### Crystals of space group Pnma that contain iodine: calculated band gap and lattice parameter c

Calculated with PBE+D3(BJ) in VASP, the band gap and lattice parameter c of 7 crystals of space group Pnma that contain iodine are collected in the table below.

| crystal | band gap (eV) | c (Å) |
|---|---|---|
| SbSeI | 1.31 | 10.3933 |
| MoAsI | 0.00 | 12.3243 |
| BiSeI | 1.46 | 10.5080 |
| BaI2 | 3.29 | 10.6374 |
| BiSI | 1.73 | 10.1944 |
| AsSI | 1.26 | 9.9320 |
| SbSI | 1.56 | 10.1041 |

Sorting by lattice parameter c does not bring the band gaps into any recognisable pattern. Band gap increases at every step of the series AsSI 1.26 eV, SbSI 1.56 eV, BiSI 1.73 eV, where a single element moves down its group. Of all entries, BaI2 has the largest band gap at 3.29 eV, while MoAsI has the smallest at 0.00 eV.